Computed values of densities of states near the Fermi level for crystals that contain nitrogen

For 16 crystals that contain nitrogen, the densities of states near the Fermi level were calculated with rev-vdW-DF2, using Quantum ESPRESSO, and the results are collected in the following table. The geometries were taken from an earlier relaxation carried out with PBEsol. Unlike the other columns, the mean atomic mass is obtained from the formula alone and was not calculated.

| crystal | structure | mean atomic mass (u) | DOS within 0.2 eV of the Fermi level (states/eV per atom) |
|---|---|---|---|
| HfN | NiAs type | 96.25 | 0.257 |
| Ta2NbN3 | Cm | 82.80 | 0.054 |
| TaNbN2 | P-6m2 | 75.47 | 0.186 |
| Hf2TiNbN4 | Pmmm | 69.22 | 0.388 |
| AlGaSbN | P3m1 | 58.12 | 0.271 |
| InFePN | Pmm2 | 53.91 | 0.489 |
| ZrN | rock salt | 52.62 | 0.328 |
| Zr2CN | R-3m | 52.12 | 0.254 |
| TiNbMo2N4 | Pmmm | 48.59 | 0.592 |
| Zr2TiNbN4 | Pmmm | 47.41 | 0.397 |
| AlGaAsN | P3m1 | 46.41 | 0.151 |
| Ti4WN5 | Immm | 44.53 | 0.441 |
| SrN2 | I4/mmm | 38.54 | 0.499 |
| Ti4VN5 | Immm | 31.24 | 0.507 |
| ZnN2 | I4/mmm | 31.13 | 0.552 |
| MgN2 | I4/mmm | 17.44 | 0.514 |

The density of states near the Fermi level ranges from 0.054 states/eV per atom for Ta2NbN3 to 0.592 states/eV per atom for TiNbMo2N4. The mean atomic mass and the density of states near the Fermi level are seen to move in opposite directions in most cases, so that crystals with a higher mean atomic mass tend to show a lower density of states near the Fermi level. An exception to this is found in Hf2TiNbN4 and AlGaAsN. The mean atomic mass of Hf2TiNbN4 is higher (69.22 u against 46.41 u), yet its density of states near the Fermi level is higher, at 0.388 states/eV per atom compared with 0.151 states/eV per atom. A further exception is given by TiNbMo2N4 and SrN2: TiNbMo2N4 has the higher mean atomic mass (48.59 u against 38.54 u), yet its density of states near the Fermi level of 0.592 states/eV per atom is higher than the 0.499 states/eV per atom found for SrN2. The 5 crystals that contain titanium have a mean density of states near the Fermi level of 0.465 states/eV per atom, whereas the mean for the others is 0.323 states/eV per atom.